This table contains Poisson's ratio and elastic constant C44 of 10 crystals of space group P-6m2. The values come from MACE-MPA-0 calculations run in MACE 0.3.16.

| crystal | Poisson's ratio | C44 (GPa) |
|---|---|---|
| ZrWC2 | 0.299 | 154 |
| HfMo2N3 | 0.298 | 149 |
| HfMoN2 | 0.305 | 102 |
| Nb2WCN2 | 0.337 | 85 |
| MnFe2Co | 0.308 | 52 |
| ZrCrN2 | 0.315 | 42 |
| Zn3Pt | 0.331 | 35 |
| Pd4Bi3Sb | 0.371 | 33 |
| CaCdAsCl | 0.364 | 10 |
| La2Se2S | 0.376 | 7 |

The Poisson's ratio ranges from 0.298 for HfMo2N3 to 0.376 for La2Se2S. A higher elastic constant C44 mostly goes with a lower Poisson's ratio in this table. The tendency does not hold for Nb2WCN2 compared with ZrCrN2. With elastic constant C44 values of 85 GPa and 42 GPa, their Poisson's ratios are 0.337 and 0.315, so the Poisson's ratio of Nb2WCN2 is higher. Separating the 4 crystals that contain nitrogen from the others gives mean Poisson's ratios of 0.314 and 0.342, respectively.